Crystals that contain fluorine compared by longitudinal speed of sound, Debye temperature and bulk modulus

The table below lists the longitudinal speed of sound, Debye temperature and bulk modulus of 11 crystals that contain fluorine. All values were calculated with PET-MAD-S 1.6 in UPET.

| crystal | structure | longitudinal speed of sound (km/s) | elastic Debye temperature (K) | bulk modulus (GPa) |
|---|---|---|---|---|
| CsRbSnF6 | P3m1 | 3.178 | 222.4 | 28 |
| CsCdIF2 | Pmmm | 3.271 | 185.1 | 36 |
| AgHF2 | R-3m | 3.385 | 121.2 | 46 |
| Ba4HCl4F3 | I-42m | 3.877 | 238.2 | 42 |
| Na3AgF4 | Pm-3m | 4.628 | 332.8 | 55 |
| CuSnPF | P4/mmm | 4.643 | 322.9 | 73 |
| NaAsNF | R3m | 5.102 | 378.7 | 70 |
| K2CaMgF6 | Fm-3m | 6.043 | 448.8 | 64 |
| LuSc2F9 | Cmmm | 6.313 | 423.4 | 89 |
| Mo2P3F3 | Cmmm | 6.713 | 430.0 | 99 |
| LiF | rock salt | 7.226 | 724.2 | 70 |

Of all the crystals listed, LiF has the highest Debye temperature, at 724.2 K. The lowest value belongs to AgHF2, at 121.2 K. Crystals with a higher longitudinal speed of sound mostly have a higher Debye temperature as well, though this is a tendency and not a strict rule. AgHF2 and CsRbSnF6 go against this trend. AgHF2 has the higher longitudinal speed of sound of the two (3.385 km/s against 3.178 km/s), yet its Debye temperature (121.2 K) is lower than that of CsRbSnF6 (222.4 K).